## Point defects in crystals that contain calcium: outward shift of the neighbours, defect formation energy and maximum shift of a host atom

This data set lists the outward shift of the neighbours, defect formation energy and maximum shift of a host atom of 6 point defects in crystals that contain calcium, all calculated with MACE-MPA-0 in MACE.

| crystal | crystal structure | defect | mean outward shift of neighbours (Å) | defect formation energy (eV) | max. shift of a host atom (Å) |
|---|---|---|---|---|---|
| Ca3VAs2C | P-6m2 | V vacancy, cell of 27 atoms | 0.397 | 0.4 | 0.4 |
| CaMgSi | Pnma | Mg-on-Si antisite, cell of 24 atoms | 0.104 | 2.0 | 0.1 |
| Ca3Ag3AsP2 | P-6 | Ca vacancy, cell of 26 atoms | -0.041 | 2.9 | 0.2 |
| CaPtO3 | Cmcm | O vacancy (4-fold site), cell of 29 atoms | -0.016 | 3.0 | 0.1 |
| CaAu5 | F-43m | Ca vacancy, cell of 23 atoms | -0.031 | 3.2 | 0.5 |
| CaGa4O7 | C2/c | O vacancy (site 3 of 4), cell of 23 atoms | -0.217 | 4.5 | 0.3 |

The outward shift of the neighbours and the defect formation energy tend to run in opposite directions here: a larger outward shift of the neighbours usually comes with a lower defect formation energy. Not every pair follows the trend. The O vacancy in CaPtO3, whose outward shift of the neighbours is larger than that of the Ca vacancy in Ca3Ag3AsP2 (-0.016 Å versus -0.041 Å), has a defect formation energy of 3.0 eV, which is higher than the 2.9 eV found for the Ca vacancy in Ca3Ag3AsP2.